Calculated volume per atom and density for crystals that contain mercury

The following 9 crystals that contain mercury were calculated with PBE in the unnamed plane-wave code, and the table reports their volume per atom and density. Of the quantities listed, the mean atomic mass is the one determined by the formula and not by the calculations.

```
crystal      structure  volume per atom (Å³)  mean atomic mass (u)  density (g/cm³)
Cd3HgTe4         P-4m2                 36.37                   131              6.0
HgOs           WC type                 17.17                   195             18.9
HgOs3       Cu3Au type                 15.66                   193             20.4
Hg2O      antifluorite                 18.71                   139             12.3
CdHg2Se3          P3m1                 30.36                   125              6.8
HgTe            P3_121                 33.57                   164              8.1
Na4Hg            Pm-3m                 40.54                    59              2.4
HgSb2      cubic Laves                 29.64                   148              8.3
Hg2O             F-43m                 21.01                   139             11.0
```

The volumes per atom range from 15.66 Å³ for HgOs3 to 40.54 Å³ for Na4Hg. In general, the density falls as the volume per atom rises, though not in every case. A case that does not fit is the comparison of HgTe (volume per atom 33.57 Å³, density 8.1 g/cm³) with CdHg2Se3 (volume per atom 30.36 Å³, density 6.8 g/cm³), where the larger volume per atom is accompanied by a higher density. In HgTe, each atom takes up more volume than in CdHg2Se3, yet HgTe is the denser crystal. The reason is the mean atomic mass, 164 u compared with 125 u, because density is obtained by dividing the mean atomic mass by the volume per atom.